The table below lists the Fermi velocity and mean nearest-neighbour distance of 8 crystals that contain copper, as calculated with r2SCAN+rVV10 in VASP.

```
crystal,structure,mean Fermi velocity (×10⁵ m/s),mean nearest-neighbour distance (Å)
GaCu2,I4/mmm,11.32,2.5263
CuS2,R-3m,5.37,2.3281
AlCu,P4/mmm,8.96,2.5668
CuAg2Sn,Heusler,12.18,2.8168
ZrCu,CsCl type,2.93,2.8094
CuO,P4/nmm,5.27,1.9286
CuRu3,Pmm2,2.96,2.5780
ZnCu3,Cu3Au type,10.85,2.5580
```

If the crystals are sorted by Fermi velocity, the values of mean nearest-neighbour distance show no recognisable trend. The largest mean nearest-neighbour distance in the table is found for CuAg2Sn, at 2.8168 Å, and the smallest mean nearest-neighbour distance for CuO, at 1.9286 Å.